Calculated change in volume per atom and distance to the site's neighbours of point defects in crystals that contain bismuth

For 13 point defects in crystals that contain bismuth, change in volume per atom and distance to the site's neighbours were calculated with r2SCAN+D3(BJ)-ATM using the unnamed plane-wave code. The results are given below.

```
crystal    crystal structure                                                               defect  change in volume (%)  mean distance to neighbours (Å)
BiVO4               I4_1/amd                                            S-doped, cell of 36 atoms                 3.769                           2.1038
Al4Bi2O9                Pbam                                           Cd-doped, cell of 30 atoms                 5.101                           2.1732
GeBiTe3                P-31m                                            P-doped, cell of 30 atoms                -3.277                           2.3043
BiAs2S4                   P1                                           Ge-doped, cell of 28 atoms                -0.696                           2.4676
LaBiTe2O              P4/nmm                                           Se-doped, cell of 30 atoms                -1.108                           2.6465
Sr2ZnBiP              P2_1/m                                           Sb-doped, cell of 30 atoms                -0.470                           2.6530
InBi3Se6                  Cm                                           Hf-doped, cell of 30 atoms                -0.383                           2.7057
Bi2TeI                  R-3m                                           As-doped, cell of 32 atoms                -2.523                           2.8336
BiSbTe2Se                P-1                                           Cl-doped, cell of 30 atoms                 0.040                           2.9574
Bi2Se3                  R-3m                                           Sr-doped, cell of 35 atoms                -0.082                           3.0729
Bi3Te2S                P-3m1                                                               25% Se                -2.326                           3.0948
Bi2Te3                  R-3m                                           Se-doped, cell of 35 atoms                -0.801                           3.1624
PdBi2                 I4/mmm  Sn-doped, −1.2% biaxial strain in the (001) plane, cell of 27 atoms                -0.410                           3.3637
```

In this table, distance to the site's neighbours and change in volume per atom appear unrelated. Of the crystals listed, 3 contain oxygen. Their mean distance to the site's neighbours is 2.3078 Å, against 2.8615 Å for the others. Sn-doped PdBi2 has the largest distance to the site's neighbours, at 3.3637 Å. S-doped BiVO4 has the smallest, at 2.1038 Å.